Calculations with PET-OMat-S in UPET give the elastic constant C12 and elastic constant C11 of 12 crystals of three elements, collected in the table.

<table>
<tr><th>crystal</th><th>structure</th><th>C12 (GPa)</th><th>C11 (GPa)</th></tr>
<tr><td>Zr2Nb3N5</td><td>I4/mmm</td><td>261.73</td><td>395.97</td></tr>
<tr><td>Ti3NbN4</td><td>P4/mmm</td><td>221.32</td><td>454.58</td></tr>
<tr><td>TaNb3C4</td><td>R-3m</td><td>173.75</td><td>495.71</td></tr>
<tr><td>CuAg2Ru</td><td>P3m1</td><td>127.28</td><td>240.05</td></tr>
<tr><td>Al2Cu2Pt</td><td>R3m</td><td>97.82</td><td>170.56</td></tr>
<tr><td>Mn2CdSi</td><td>P4/mmm</td><td>67.88</td><td>199.10</td></tr>
<tr><td>Mg3ZnSe4</td><td>R-3m</td><td>41.11</td><td>105.38</td></tr>
<tr><td>CdSn2Cl6</td><td>P-31m</td><td>38.66</td><td>38.44</td></tr>
<tr><td>Al4SbAs3</td><td>P3m1</td><td>38.04</td><td>107.29</td></tr>
<tr><td>Ge2Pb3C</td><td>P3m1</td><td>31.54</td><td>63.24</td></tr>
<tr><td>GaIn3Sb4</td><td>P-43m</td><td>29.00</td><td>52.30</td></tr>
<tr><td>Cd5Se2S3</td><td>I-4m2</td><td>28.44</td><td>77.37</td></tr>
</table>

A higher elastic constant C11 mostly goes with a higher elastic constant C12. The trend does not hold for Cd5Se2S3 and CdSn2Cl6. Although the elastic constant C11 of Cd5Se2S3 is higher (77.37 GPa versus 38.44 GPa), its elastic constant C12, 28.44 GPa, is lower than that of CdSn2Cl6, 38.66 GPa. The comparison of TaNb3C4 with Zr2Nb3N5 shows the same kind of deviation, as TaNb3C4 has a higher elastic constant C11, 495.71 GPa compared with 395.97 GPa, and nevertheless a lower elastic constant C12, 173.75 GPa compared with 261.73 GPa. At the extremes of elastic constant C12 lie Zr2Nb3N5, with 261.73 GPa, and Cd5Se2S3, with 28.44 GPa.